For 14 crystals of space group P3m1, the volume per atom and density of states near the Fermi level were calculated at the PBEsol level in VASP 6.6.1. The results are tabulated below.

| crystal | volume per atom (Å³) | DOS within 0.2 eV of the Fermi level (states/eV per atom) |
|---|---|---|
| Co3PdPt2 | 12.967 | 0.980 |
| Ti3Cu5Mo2 | 13.818 | 0.954 |
| TiTaN2 | 12.332 | 0.705 |
| Cr3PtTe3Se | 20.093 | 0.600 |
| CuHgSeS | 22.349 | 0.528 |
| AuPdSnBi | 22.329 | 0.421 |
| GaCuO2 | 11.890 | 0.412 |
| ZrNb3C2N2 | 11.032 | 0.393 |
| TiNb3Al2C2 | 14.127 | 0.379 |
| AlGa3SbN3 | 14.767 | 0.152 |
| MnZnO2 | 12.484 | 0.106 |
| B4PN3 | 7.139 | 0.079 |
| CaZn2SbAs | 22.579 | 0.037 |
| SrCd2SbP | 26.360 | 0.034 |

Sorting the entries by density of states near the Fermi level did not bring any order into the volume per atom. Co3PdPt2 came out with the highest density of states near the Fermi level, 0.980 states/eV per atom. At the other end, SrCd2SbP gave 0.034 states/eV per atom. Of the entries, 3 contain antimony. Their mean density of states near the Fermi level was 0.074 states/eV per atom, against 0.505 states/eV per atom for the others. No conclusion was drawn on whether all listed crystals could be made, since calculations of this kind did not address that, and some were hypothetical.